### Computed maximum gap near the Fermi level, change in volume per atom and distance to the site's neighbours for silicon-doped crystals

The table lists the maximum gap near the Fermi level, change in volume per atom and distance to the site's neighbours of 9 silicon-doped crystals, calculated with LDA in CP2K.

```
crystal     crystal structure                      defect  max. gap near the Fermi level (eV)  change in volume (%)  mean distance to neighbours (Å)
Ca3BN3                 P4/mmm  Si-doped, cell of 28 atoms                               1.096                   5.6                           1.7922
Al2BAsP2                I-4m2  Si-doped, cell of 30 atoms                               0.509                   2.5                           2.3463
Al2GaBP4                 Pmm2  Si-doped, cell of 32 atoms                               0.638                   2.3                           2.3188
AlGa4P5                   R3m  Si-doped, cell of 30 atoms                               1.208                   0.7                           2.3698
P3N5                     Imm2  Si-doped, cell of 32 atoms                               2.428                   0.6                           1.6892
AlIn3As2P2               Pmm2  Si-doped, cell of 32 atoms                               0.456                   0.4                           2.5249
AlGaInP3                 P3m1  Si-doped, cell of 36 atoms                               0.925                  -0.3                           2.2998
ZnCu2GeS4              Pmn2_1  Si-doped, cell of 32 atoms                               0.754                  -0.8                           2.1435
GeBi4Te7                P-3m1  Si-doped, cell of 36 atoms                               0.221                  -2.0                           2.7945
```

Si-doped P3N5 has the largest maximum gap near the Fermi level in the table (2.428 eV), and Si-doped GeBi4Te7 has the smallest maximum gap near the Fermi level (0.221 eV). A larger distance to the site's neighbours mostly goes with a smaller maximum gap near the Fermi level. Compare Si-doped AlGa4P5 and Si-doped ZnCu2GeS4: distance to the site's neighbours 2.3698 Å and 2.1435 Å, maximum gap near the Fermi level 1.208 eV and 0.754 eV. Despite the larger distance to the site's neighbours, Si-doped AlGa4P5 has the larger maximum gap near the Fermi level.